This table holds calculated mean nearest-neighbour distance, density and degree of spin polarisation near the Fermi level for 6 crystals that contain sodium, obtained with r2SCAN in VASP 6.6.1.

```
crystal             mean nearest-neighbour distance (Å)  density (g/cm³)  degree of spin polarisation (%)
NaNdMgHg (F-43m)                                   3.30             5.88                            49.31
NaLaRu2O6 (P4/mmm)                                 2.10             6.35                            80.23
NaLaRu2O6 (Imm2)                                   2.06             6.53                            99.13
NaMoF6 (Fm-3m)                                     1.94             2.73                           100.00
Cs2NaVCl6 (Fm-3m)                                  2.69             3.33                           100.00
NaNiO2 (R-3m)                                      2.06             4.87                           100.00
```

Where the density was higher, the degree of spin polarisation near the Fermi level was usually lower. One exception was NaLaRu2O6 (Imm2): its density was higher than that of NaNdMgHg (6.53 g/cm³ against 5.88 g/cm³), yet its degree of spin polarisation near the Fermi level was higher (99.13 % against 49.31 %).